Calculated with LDA in VASP, the mean nearest-neighbour distance and density of 10 crystals of space group Cmmm that contain ruthenium are collected in the table below.

| crystal | mean nearest-neighbour distance (Å) | density (g/cm³) |
|---|---|---|
| VRuO4 | 1.89 | 6.18 |
| Ru3PbO8 | 1.95 | 8.00 |
| NbIr2RuO8 | 1.96 | 9.09 |
| NbRuO4 | 1.98 | 6.60 |
| TaRuO4 | 1.99 | 8.82 |
| Ta2NbRuO8 | 2.00 | 8.39 |
| FeRu | 2.50 | 10.61 |
| Al3NiRu2 | 2.51 | 7.57 |
| CoRu3 | 2.51 | 11.70 |
| Ta2CuRu | 2.72 | 14.79 |

Where mean nearest-neighbour distance is larger, density is usually higher too. One exception: Al3NiRu2 has the larger mean nearest-neighbour distance (2.51 Å against 1.96 Å for NbIr2RuO8), yet its density (7.57 g/cm³) is lower than that of NbIr2RuO8 (9.09 g/cm³). Each step in VRuO4 1.89 Å, NbRuO4 1.98 Å, TaRuO4 1.99 Å swaps one element for a heavier member of the same group, and each step raises the mean nearest-neighbour distance.